Calculations with PBE in VASP 6.6.1 supply the density and lattice parameter a of the 7 crystals of space group I422 that contain tellurium gathered in the following table. Densities from PBE are usually slightly too low, because the volumes it gives are slightly larger than measured.

| crystal | density (g/cm³) | a (Å) |
|---|---|---|
| GaIn3Te4 | 5.93 | 8.4828 |
| LaGa3Te4 | 6.29 | 8.0254 |
| YAl3Te4 | 5.26 | 7.9305 |
| YIn3Te4 | 6.60 | 7.8753 |
| YGa3Te4 | 6.20 | 7.8406 |
| LuGa3Te4 | 6.94 | 7.7845 |
| Co10B4TeC | 8.54 | 5.3634 |

Between Co10B4TeC and GaIn3Te4 lies the full spread in lattice parameter a, from 5.3634 Å to 8.4828 Å. As a rule, the lattice parameter a tends to be smaller where the density is higher. For GaIn3Te4, the density of 5.93 g/cm³ exceeds the 5.26 g/cm³ of YAl3Te4, yet its lattice parameter a is larger, 8.4828 Å against 7.9305 Å, contrary to the trend. Averaged over the 4 crystals that contain gallium, the lattice parameter a comes to 8.0333 Å, while the others average 7.0564 Å.